For 9 crystals that contain niobium, the shear modulus, mean nearest-neighbour distance and bulk modulus given here were calculated with PBE, using VASP 6.6.1. Unlike the other columns, the mean atomic mass comes from the formula alone and not from the calculations.

| crystal | structure | mean atomic mass (u) | shear modulus (GPa) | mean nearest-neighbour distance (Å) | bulk modulus (GPa) |
|---|---|---|---|---|---|
| Nb2MnCoSb2 | R3m | 90.5 | 77.2 | 2.554 | 160.5 |
| TiNbRu2 | Heusler | 85.7 | 67.8 | 2.709 | 225.7 |
| TiNb3 | Fm-3m | 81.6 | 21.9 | 2.848 | 153.5 |
| Zr3NbN4 | Pm-3m | 52.8 | 147.9 | 2.276 | 262.3 |
| Sc2TaNbN4O2 | Amm2 | 45.2 | 36.1 | 1.957 | 147.1 |
| TaNbSi | P3m1 | 100.6 | 38.5 | 2.556 | 160.9 |
| NbMoN2 | P6_3/mmc | 54.2 | 228.7 | 2.182 | 329.7 |
| NbO2 | rutile | 41.6 | 99.2 | 2.029 | 235.2 |
| TaNbP2O10 | P4mm | 35.4 | 59.8 | 1.612 | 103.6 |

As a rule, though with some exceptions, the crystals with the higher bulk moduli also have the higher shear moduli. TiNb3 goes against this trend. Its bulk modulus is higher than that of TaNbP2O10, 153.5 GPa against 103.6 GPa. Yet its shear modulus is lower, 21.9 GPa against 59.8 GPa. The shear modulus ranges from 21.9 GPa for TiNb3 to 228.7 GPa for NbMoN2.